# Table of volume per atom, density and formation energy, crystals that contain cobalt

For 16 crystals that contain cobalt, volume per atom, density and formation energy were computed. The method was PET-OMat-S, and the program was UPET. The table shows the results. Unlike the other values, the mean atomic mass is fixed by the formula.

```
crystal      structure  mean atomic mass (u)  volume per atom (Å³)  density (g/cm³)  formation energy (eV/atom)
CoWGe            P-62m                   105                 13.52           12.915                      0.0529
AlCoAgSb        Pmn2_1                    79                 17.24            7.598                      0.0266
Co3W3SiGe2       P-62m                   100                 13.23           12.572                     -0.0650
CoNi2Cu           P4mm                    60                 11.03            9.028                      0.0479
MnCo3Pt2        P4/mmm                   104                 12.79           13.462                     -0.0408
Fe3CoPt8          P2/m                   149                 14.51           17.038                     -0.2098
Al6CoPt          P-6m2                    52                 15.33            5.631                     -0.4563
Fe2CoPd           P3m1                    69                 12.59            9.134                      0.1065
CoPt3Si2Ge2         Pm                   106                 15.14           11.594                     -0.5045
Co4NiSi10         I4/m                    38                 12.83            4.963                     -0.4455
TiNbAl2Co4       P-4m2                    54                 12.93            6.911                     -0.2972
CoNi2Pt2          Imm2                   113                 12.96           14.519                     -0.0391
Co3Cu3Sn2          R3m                    76                 13.68            9.180                      0.1228
TiCoNiRu         F-43m                    67                 12.89            8.585                     -0.1532
AlCo2Si2         P-3m1                    40                 12.45            5.362                     -0.5281
Nb2Co2CuAg        Pmna                    79                 14.45            9.098                      0.1950
```

A higher mean atomic mass mostly goes with a higher density. AlCoAgSb and Fe2CoPd break the trend. The mean atomic mass is higher for AlCoAgSb (79 u) than for Fe2CoPd (69 u). The density is lower for AlCoAgSb (7.598 g/cm³) than for Fe2CoPd (9.134 g/cm³). The atoms of AlCoAgSb are heavier than those of Fe2CoPd. Yet AlCoAgSb is less dense. The reason is volume. The volume per atom is 17.24 Å³ for AlCoAgSb and 12.59 Å³ for Fe2CoPd. Density equals mean atomic mass divided by volume per atom.